For 14 crystals of space group C2/m, volume per atom and density of states near the Fermi level were calculated with LDA, using CP2K 2026.2. The results are tabulated below. Mean atomic mass is not a calculated result. It follows from the formula.

```
crystal,mean atomic mass (u),volume per atom (Å³),DOS within 0.2 eV of the Fermi level (states/eV per atom)
Al3Ni2Cu3,48.62,11.8,0.324
Si2C,22.73,12.8,0.187
Al3Ni,34.91,13.3,0.449
Al4Ni3,40.57,13.5,0.484
Al6Ga,33.09,15.8,0.379
Ga3Ge,70.45,17.7,0.399
VSnS4,49.65,18.6,0.464
GaInSbP,84.32,21.0,0.373
ZrSnS4,56.36,21.4,0.139
InAs,94.87,21.4,0.507
ZrSnSe4,87.64,24.5,0.257
GePb3,173.56,26.2,0.517
MnAsTe3,102.53,26.3,0.507
Ga2Sb2Te3Se3,100.27,26.7,0.263
```

The largest volume per atom in the table belongs to Ga2Sb2Te3Se3 (26.7 Å³), the smallest to Al3Ni2Cu3 (11.8 Å³). Crystals with a larger volume per atom mostly have a higher mean atomic mass as well.

Al6Ga and Al3Ni2Cu3 go against this tendency. Al6Ga has the larger volume per atom (15.8 Å³ against 11.8 Å³), yet its mean atomic mass is lower: 33.09 u against 48.62 u. GePb3 and Ga2Sb2Te3Se3 have nearly the same volume per atom (26.2 Å³, 26.7 Å³) but clearly different mean atomic mass (173.56 u, 100.27 u). LDA tends to underestimate volumes slightly. Densities are therefore slightly too high.